## Calculated maximum atomic spin moments of crystals that contain cobalt

We computed the maximum atomic spin moments of 12 crystals that contain cobalt with PBEsol in FLEUR. The values are listed below. The crystal structures used here had been relaxed beforehand with r2SCAN. Unlike the other columns, the mean atomic mass does not come from the calculations but simply from the formula.

| crystal | mean atomic mass (u) | max. spin moment of an atom (μB) |
|---|---|---|
| Fe2CoNi3Pt2 (Pmmm) | 92.1 | 2.982 |
| AlCoCu (half-Heusler) | 49.8 | 0.623 |
| FeCoRuGe (F-43m) | 72.1 | 2.867 |
| InCoAgAu (F-43m) | 119.6 | 1.247 |
| Fe2CoSi (F-43m) | 49.7 | 2.627 |
| Al7Co5Pt2 (P2/m) | 62.4 | 0.632 |
| CoPdPtW (Pmmm) | 136.1 | 0.000 |
| Fe4Co5Ni (P4/mmm) | 57.7 | 2.767 |
| CoPd8 (I4/mmm) | 101.1 | 2.241 |
| CoCuAgIr (P3m1) | 105.6 | 1.853 |
| Ga4Co3Ir (Im-3m) | 81.0 | 0.174 |
| Al2FeCo4W (R-3m) | 66.2 | 2.822 |

Of all entries, Fe2CoNi3Pt2 shows the largest maximum atomic spin moment, at 2.982 μB, while CoPdPtW shows the smallest maximum atomic spin moment, at 0.000 μB. For these crystals, the maximum atomic spin moment and the mean atomic mass appear to vary independently of each other. The 5 crystals that contain iron have a mean maximum atomic spin moment of 2.813 μB, compared with 0.967 μB for the remaining crystals. Calculations of this kind do not show whether all of these crystals can be made, and some of them exist only on paper.